## Crystals with the cubic Laves structure: volumes per atom

Calculations with PBE in GPAW 26.7.0 gave the volumes per atom of 10 crystals with the cubic Laves structure, which are listed in the table. Mean atomic masses were taken from the formulas, not from the calculations.

```
crystal  volume per atom (Å³)  mean atomic mass (u)
YPt2                    18.96                159.69
HfCo2                   13.64                 98.79
ZrCo2                   13.67                 69.70
KBi2                    36.90                152.35
LaNi2                   16.73                 85.43
LiPt2                   17.13                132.37
NaPt2                   18.14                137.72
MgW2                    18.26                130.66
TaZn2                   14.90                103.90
HfMo2                   18.08                123.46
```

Of all entries, KBi2 had the largest volume per atom, at 36.90 Å³, and HfCo2 the smallest, at 13.64 Å³. In most pairs of crystals, the one with the higher mean atomic mass also had the larger volume per atom. An example that did not follow was YPt2 against KBi2. The mean atomic mass was 159.69 u for YPt2 and 152.35 u for KBi2, yet the volume per atom of YPt2 (18.96 Å³) was smaller than that of KBi2 (36.90 Å³).